Here 8 crystals that contain iron are listed with density and volume per atom. These values were calculated in the unnamed code with PBE. Mean atomic masses come from the chemical formula alone.

\begin{tabular}{lrrrr}
\hline
crystal & structure & mean atomic mass (u) & density (g/cm³) & volume per atom (Å³) \\
\hline
Fe4Pt & P6\_3/mmc & 83.69 & 10.7 & 13.0 \\
Fe3CoGe4 & R3 & 64.62 & 8.5 & 12.6 \\
FeGe & P6/mmm & 64.24 & 7.6 & 14.1 \\
FeCo4 & P6\_3/mmc & 58.32 & 8.7 & 11.1 \\
FeCo4 & P3m1 & 58.32 & 8.9 & 10.9 \\
Sc3Fe & Cu3Au type & 47.68 & 3.9 & 20.4 \\
FeCl & Pmma & 45.65 & 3.7 & 20.3 \\
MgFe3O & Pm-3m & 41.57 & 5.9 & 11.7 \\
\hline
\end{tabular}

A higher mean atomic mass mostly goes with a higher density. This is a tendency, not a strict rule. The tendency fails for Fe3CoGe4 and FeCo4 (P3m1). The mean atomic mass is 64.62 u for Fe3CoGe4 and 58.32 u for FeCo4 (P3m1). The density is 8.5 g/cm³ for Fe3CoGe4 and 8.9 g/cm³ for FeCo4 (P3m1), so that of Fe3CoGe4 is lower.

Density is mean atomic mass over volume per atom. The atoms of Fe3CoGe4 are heavier than those of FeCo4 (P3m1). They also take up more room, 12.6 Å³ against 10.9 Å³. The larger volume makes Fe3CoGe4 the less dense of the two. The density ranges from 3.7 g/cm³ for FeCl to 10.7 g/cm³ for Fe4Pt. In the table, 3 crystals contain cobalt. Their mean density is 8.7 g/cm³, against 6.4 g/cm³ for the rest.